Table of Drude plasma energy and product of resistivity and mean free path for crystals of space group P4mm

The table lists the Drude plasma energy and product of resistivity and mean free path of 8 crystals of space group P4mm, calculated with PBEsol in Quantum ESPRESSO 7.5. The mean atomic mass in the table is fixed by the formula of each crystal, so no calculation is needed for it.

\begin{tabular}{lrrr}
\hline
crystal & Drude plasma energy (eV) & resistivity × mean free path (×10⁻¹⁶ Ω m²) & mean atomic mass (u) \\
\hline
Al3NiCuPt & 6.27 & 10.6 & 66.38 \\
CoRuSiGe & 4.60 & 11.6 & 65.18 \\
TaAlNiCu & 6.11 & 7.2 & 82.54 \\
TiAlNiRu & 3.62 & 17.1 & 58.65 \\
NiRuSiGe & 4.84 & 12.6 & 65.12 \\
TiAlAg2 & 4.74 & 11.0 & 72.65 \\
TaAlNiIr & 5.34 & 9.4 & 114.71 \\
Pt2SiGe & 4.58 & 21.7 & 122.72 \\
\hline
\end{tabular}

There is a general trend in the table. When the product of resistivity and mean free path is larger, the Drude plasma energy is in most cases lower. An exception can be seen in Al3NiCuPt and TaAlNiCu. With a product of resistivity and mean free path of 10.6 ×10⁻¹⁶ Ω m² against 7.2 ×10⁻¹⁶ Ω m², Al3NiCuPt has the larger product of resistivity and mean free path, and still its Drude plasma energy is higher: 6.27 eV against 6.11 eV for TaAlNiCu.

Whether every crystal here can be made is not something these calculations answer, and some exist only on paper.